### Calculated change in volume per atom and substitution energy of copper-doped crystals that contain silicon

The change in volume per atom and substitution energy of 7 copper-doped crystals that contain silicon are given below. These values come from calculations with PBEsol in VASP 6.6.1.

| crystal | crystal structure | defect | change in volume (%) | substitution energy (eV) |
|---|---|---|---|---|
| CoNiSi4 | P4/mmm | Cu-doped, cell of 24 atoms | 1.1 | 1.671 |
| CoSi | P2_13 | Cu-doped, cell of 32 atoms | 0.9 | 1.599 |
| TiNiSi4 | P4/mmm | Cu-doped, cell of 24 atoms | 0.6 | 1.480 |
| Zr4Co7Si6 | Im-3m | Cu-doped, cell of 34 atoms | 1.3 | 1.442 |
| Co3IrSi3Ge | R3 | Cu-doped, cell of 32 atoms | -0.6 | 1.353 |
| CoPdSi4 | P4/mmm | Cu-doped, cell of 24 atoms | -1.0 | 1.313 |
| Pd2Si | antifluorite | Cu-doped, cell of 24 atoms | -0.4 | 1.248 |

The substitution energy and the change in volume per atom go roughly hand in hand here. A higher substitution energy generally comes with a larger change in volume per atom. An example against the trend is Cu-doped CoSi compared with Cu-doped Zr4Co7Si6. With 1.599 eV against 1.442 eV, Cu-doped CoSi has the higher substitution energy. Its change in volume per atom, however, is smaller: 0.9 % against 1.3 %. The change in volume per atom ranges from -1.0 % for Cu-doped CoPdSi4 to 1.3 % for Cu-doped Zr4Co7Si6. So Cu-doped Zr4Co7Si6 has the largest value, and Cu-doped CoPdSi4 has the smallest.

The defects are neutral. Their energies are for atoms exchanged with the pure elements.